## Computed Debye temperature, Young's modulus and mean nearest-neighbour distance of selected crystals that contain germanium

I calculated the Debye temperature, Young's modulus and mean nearest-neighbour distance for 9 crystals that contain germanium with PBEsol, using the unnamed code, and list the results below.

| crystal | structure | elastic Debye temperature (K) | Young's modulus (GPa) | mean nearest-neighbour distance (Å) |
|---|---|---|---|---|
| Ge7Sn | Pmn2_1 | 309.7 | 98.1 | 2.480 |
| Si3Ge2PbC6 | P31m | 706.0 | 339.9 | 1.933 |
| GeSn4Te5 | I4 | 217.2 | 67.9 | 2.992 |
| Si9Ge5 | R3m | 487.7 | 141.9 | 2.373 |
| NbMn2Ge | Ama2 | 470.1 | 255.4 | 2.380 |
| MgGeN2 | I-42d | 616.3 | 201.9 | 1.926 |
| ZrTaGe2 | P4/mmm | 319.6 | 158.3 | 2.640 |
| Cu2HgGeTe4 | I-42m | 194.7 | 56.2 | 2.587 |
| GeSn | P2_1 | 238.0 | 70.5 | 2.587 |

Where the mean nearest-neighbour distance is larger, the Debye temperature tends to be lower. The tendency does not hold for ZrTaGe2 and Cu2HgGeTe4. Although ZrTaGe2 has the larger mean nearest-neighbour distance, 2.640 Å compared with 2.587 Å, its Debye temperature of 319.6 K is higher than the 194.7 K of Cu2HgGeTe4. Of all entries, GeSn4Te5 shows the largest mean nearest-neighbour distance (2.992 Å) and MgGeN2 the smallest (1.926 Å).